The transverse speed of sound, elastic constant C44, elastic constant C11 and density of 10 crystals of space group Pm-3m are given below. Each value is a calculated result. The calculations used PET-OMat-S in UPET 0.3.1.

\begin{tabular}{lrrrr}
\hline
crystal & transverse speed of sound (km/s) & C44 (GPa) & C11 (GPa) & density (g/cm³) \\
\hline
TiO & 5.1 & 99 & 445.6 & 4.7 \\
La3InN & 2.5 & 39 & 121.6 & 6.7 \\
Ca3GeN & 3.5 & 38 & 101.2 & 3.1 \\
Re3SnC & 2.1 & 37 & 472.9 & 15.9 \\
Fe3PdN & 2.2 & 29 & 249.4 & 8.2 \\
Sr4TeSe3 & 2.4 & 19 & 87.2 & 4.5 \\
Ca3GeP & 3.1 & 16 & 85.1 & 2.4 \\
Sn3PbS4 & 2.1 & 14 & 129.9 & 5.6 \\
Ca3GeAs & 2.7 & 13 & 80.6 & 2.7 \\
GaCd3C & 1.2 & 10 & 69.3 & 6.8 \\
\hline
\end{tabular}

The elastic constant C44 ranges from 10 GPa to 99 GPa. The low end is GaCd3C. The high end is TiO. Crystals with a higher elastic constant C11 mostly have a higher elastic constant C44 as well. This is a tendency, not a strict rule. Re3SnC and La3InN go against this tendency. Re3SnC has the higher elastic constant C11, 472.9 GPa against 121.6 GPa. Yet its elastic constant C44 is lower, 37 GPa against 39 GPa.